### Table of electron affinity and minimum direct gap for single layers

Each row gives the calculated electron affinity and minimum direct gap for one of 15 single layers. The calculations used LAK, run in VASP. The crystal structures were relaxed beforehand with PBE.

| crystal | electron affinity (eV) | minimum direct gap (eV) |
|---|---|---|
| BiSbSe3 | 4.692 | 1.47 |
| TiSnF8 | 6.811 | 4.47 |
| AsI3 | 3.924 | 2.55 |
| Zn2BrN | 3.389 | 1.01 |
| SbI3 | 3.844 | 2.61 |
| BiSb3Se6 | 4.688 | 1.29 |
| HfSn2S6 | 5.491 | 2.10 |
| InAgI2 | 3.185 | 2.59 |
| ZnS | 2.997 | 3.31 |
| SrBi2O4 | 1.791 | 3.30 |
| MoO3 | 6.581 | 3.23 |
| BiI3 | 3.827 | 3.15 |
| TiSn2S6 | 5.791 | 1.43 |
| InS | 4.349 | 2.46 |
| InTe | 3.714 | 1.96 |

No clear relation between minimum direct gap and electron affinity is apparent in this table. Dividing the table by whether the crystals contain tin gives 3 crystals with a mean electron affinity of 6.031 eV and a remainder with a mean of 3.915 eV.